### Films that contain indium: mean nearest-neighbour distance, ionisation energy and minimum direct gap

Below are 18 films that contain indium. For each one the table gives the mean nearest-neighbour distance, ionisation energy and minimum direct gap, as calculated with PBEsol in VASP.

| crystal | crystal structure | film | mean nearest-neighbour distance (Å) | ionisation energy (eV) | minimum direct gap (eV) |
|---|---|---|---|---|---|
| In5As4P(11-20) | R3m | 4.3 Å | 2.5595 | 5.2 | 1.62 |
| Ga2In2SbAs3(11-20) | R3m | 10.6 Å | 2.5324 | 4.8 | 0.64 |
| GaIn2As3(010) | Imm2 | 12.6 Å | 2.5222 | 4.8 | 0.50 |
| GaIn4As4P(010) | Imm2 | 4.2 Å | 2.5204 | 5.0 | 0.89 |
| AlGaIn3As5(11-20) | R3m | 8.4 Å | 2.5145 | 5.0 | 1.08 |
| Al2InAs3(100) | I-4m2 | 8.2 Å | 2.4765 | 5.2 | 1.38 |
| GaIn4P5(100) | Imm2 | 6.1 Å | 2.4578 | 5.2 | 0.72 |
| GaIn2P3(100) | I-4m2 | 6.1 Å | 2.4490 | 5.2 | 0.85 |
| GaIn3P4(010) | Cm | 8.1 Å | 2.4295 | 5.4 | 1.62 |
| AlIn2AsP2(010) | Cm | 8.2 Å | 2.4269 | 5.3 | 1.42 |
| Ga2In2As3P(010) | Cm | 4.1 Å | 2.4127 | 5.3 | 1.76 |
| Ga4InAs2P3(11-20) | R3m | 6.0 Å | 2.3779 | 5.2 | 0.56 |
| GaInS3(10-10) | R32 | 3.7 Å | 2.3592 | 6.3 | 1.88 |
| ScInO3(11-20) | P6_3/mmc | 6.9 Å | 2.0214 | 5.3 | 2.04 |
| GaIn3O6(0001) | – | 10 Å, Ga at the surface | 2.0117 | 7.1 | 1.76 |
| Sc2GaInO6(10-10) | P-3m1 | 5.8 Å | 1.9920 | 5.9 | 1.81 |
| AlGaInN3(010) | Cm | 14.7 Å | 1.9221 | 5.3 | 1.24 |
| InAlN2(11-20) | P3m1 | 5.0 Å | 1.9037 | 5.2 | 0.73 |

There is a general tendency for the ionisation energy to be lower in crystals whose mean nearest-neighbour distance is larger. Exceptions exist. Take GaIn3P4(010): its mean nearest-neighbour distance, 2.4295 Å, is larger than that of InAlN2(11-20), 1.9037 Å. Yet its ionisation energy, 5.4 eV, is higher than that of InAlN2(11-20), 5.2 eV. The table spans mean nearest-neighbour distance values from 1.9037 Å for InAlN2(11-20) up to 2.5595 Å for In5As4P(11-20).